## Crystals that contain germanium: maximum atomic spin moment and band gap on the k-point mesh

Listed here are maximum atomic spin moment and band gap on the k-point mesh for 16 crystals that contain germanium. They were obtained from calculations with VASP 6.6.1 at the PBE+U level. Zero stands for any gap under 0.1 eV.

```
crystal               max. spin moment of an atom (μB)  gap on the k-point mesh (eV)
Rb2Ni3GeF12 (R-3m)                                1.84                           3.7
YFeGe2O7 (C2/m)                                   4.33                           3.0
V2GeO5 (Cmc2_1)                                   1.89                           1.9
Ca2MnGeO5 (Cm)                                    4.61                           1.8
Ca2FeGe2O7 (P-42_1m)                              3.71                           1.7
Ba3Co2Ge4O14 (C2)                                 3.04                           1.1
V3GeO8 (C2)                                       1.19                           0.7
Ba2EuGe2 (P4_32_12)                               6.77                           0.4
MnAgGe2O6 (P2)                                    3.98                           0.3
EuMg3Ge3 (Cmcm)                                   6.74                           0.0
GdCr2Cu4Ge6 (Cmm2)                                6.92                           0.0
GdCr6Ge6 (P6/mmm)                                 6.90                           0.0
Gd4Ga6FeGe6 (Im-3m)                               6.91                           0.0
Ba2Eu3Ge7 (P-62m)                                 6.74                           0.0
Eu2IrRuGe2 (Pmc2_1)                               6.72                           0.0
Eu3Pd6Ge2 (Im-3m)                                 6.74                           0.0
```

In this table the maximum atomic spin moment is largest for GdCr2Cu4Ge6 and smallest for V3GeO8, with values of 6.92 μB and 1.19 μB. A larger band gap on the k-point mesh mostly goes with a smaller maximum atomic spin moment in this set.

A counterexample is YFeGe2O7 against V3GeO8: its band gap on the k-point mesh is larger (3.0 eV against 0.7 eV), but its maximum atomic spin moment of 4.33 μB is larger than the 1.19 μB of V3GeO8. The 7 crystals that contain oxygen have a mean maximum atomic spin moment of 3.25 μB. For the others the mean is 6.25 μB.